**Table: volume per atom and density of states near the Fermi level for crystals of three elements**

The table below lists the volume per atom and density of states near the Fermi level of 10 crystals of three elements, all calculated with r2SCAN in the unnamed plane-wave code.

```
crystal   structure  volume per atom (Å³)  DOS within 0.2 eV of the Fermi level (states/eV per atom)
GaNi7P2      I4/mmm                 11.40                                                        0.5
Cu6RhIr       P-6m2                 12.19                                                        0.8
HfCo2Si2     I4/mmm                 13.07                                                        0.4
TiCu4Ag       F-43m                 13.16                                                        0.7
AlCuRh2        Pmm2                 13.23                                                        0.5
InNiCu2      P4/mmm                 13.34                                                        0.5
Cu2AgPt      I4/mmm                 13.82                                                        0.3
NiIrGe2      Pmc2_1                 14.48                                                        0.3
AuPd2Sn       P-6m2                 18.14                                                        0.3
MgSn2Sb2       R-3m                 28.45                                                        0.2
```

Of all crystals in the table, MgSn2Sb2 has the largest volume per atom (28.45 Å³) and GaNi7P2 the smallest volume per atom (11.40 Å³). There is a rough trend that the density of states near the Fermi level is lower where the volume per atom is larger. The trend breaks for TiCu4Ag and GaNi7P2. TiCu4Ag has a volume per atom of 13.16 Å³ and GaNi7P2 one of 11.40 Å³, yet the density of states near the Fermi level is 0.7 states/eV per atom for TiCu4Ag and 0.5 states/eV per atom for GaNi7P2, so higher for TiCu4Ag. We see this again for AlCuRh2 compared with HfCo2Si2: the volume per atom is 13.23 Å³ for AlCuRh2 and 13.07 Å³ for HfCo2Si2, so AlCuRh2 has the larger volume per atom, but the density of states near the Fermi level of AlCuRh2 is higher at 0.5 states/eV per atom versus 0.4 states/eV per atom.